### Computed density, lattice parameter b and volume per atom for crystals of space group P2_1/m

I calculated the density, lattice parameter b and volume per atom of 6 crystals of space group P2_1/m with CHGNet 0.3.0+D3(BJ) in the chgnet package and list the results in the table below.

\begin{tabular}{lrrr}
\hline
crystal & density (g/cm³) & b (Å) & volume per atom (Å³) \\
\hline
TiS3 & 3.4 & 3.3934 & 17.713 \\
ZrS3 & 3.9 & 3.6323 & 19.989 \\
Si2GeN4 & 4.0 & 2.9746 & 11.085 \\
Nb2O5 & 5.0 & 3.8443 & 12.489 \\
HfS3 & 5.9 & 3.6008 & 19.480 \\
BiSbTe3 & 7.3 & 4.3383 & 32.615 \\
\hline
\end{tabular}

Crystals with a larger lattice parameter b tend to have a larger volume per atom as well. An exception is found for Nb2O5 and HfS3: the lattice parameter b of Nb2O5 is larger (3.8443 Å against 3.6008 Å), yet its volume per atom is smaller (12.489 Å³ against 19.480 Å³). I find the largest lattice parameter b for BiSbTe3 and the smallest for Si2GeN4, at 4.3383 Å and 2.9746 Å respectively. The lattice parameter b neither rises nor falls steadily in the series TiS3 3.3934 Å, ZrS3 3.6323 Å, HfS3 3.6008 Å.